### Calculated shear modulus, bulk modulus and maximum zone-centre phonon frequency without LO shift, crystals that contain arsenic

Here we collect shear modulus, bulk modulus and maximum zone-centre phonon frequency without LO shift of 18 crystals that contain arsenic, each value calculated with MACE-MPA-0 using MACE 0.3.16.

```
crystal        structure  shear modulus (GPa)  bulk modulus (GPa)  max. phonon at Γ, no LO shift (cm⁻¹)
Nb2Cd3As4          P-43m                16.96                  59                                   169
WAs2              I4/mmm                29.44                 141                                   193
YSc3Ga3In2As9       P31m                25.69                  72                                   222
Sc2AsS              R-3m                61.29                  85                                   255
TaNbAs4               Cm                79.66                 144                                   260
Ta2AsP             P-6m2               111.81                 192                                   264
Al6Sb2As3P          P3m1                32.60                  69                                   269
Nb2AsP              Imm2                99.84                 197                                   290
Ga4SbAs2P           Pmm2                32.57                  61                                   326
Al6GaBiAs6           R3m                29.47                  71                                   360
Al5As4P               Cm                36.67                  87                                   393
CrW2As2C            Amm2                48.76                 130                                   398
Al5BAs6             P3m1                32.12                  79                                   408
HfTa3As2C2          P3m1                85.14                 227                                   419
LiAsO2              R-3m                19.72                  70                                   422
Al4SbAsP2            R3m                34.13                  79                                   440
Al3Ga2AsN6            Cm                41.74                 139                                   728
KHgAs3O6              R3                 4.27                  22                                   764
```

In this table the maximum zone-centre phonon frequency without LO shift and the bulk modulus show no clear relation.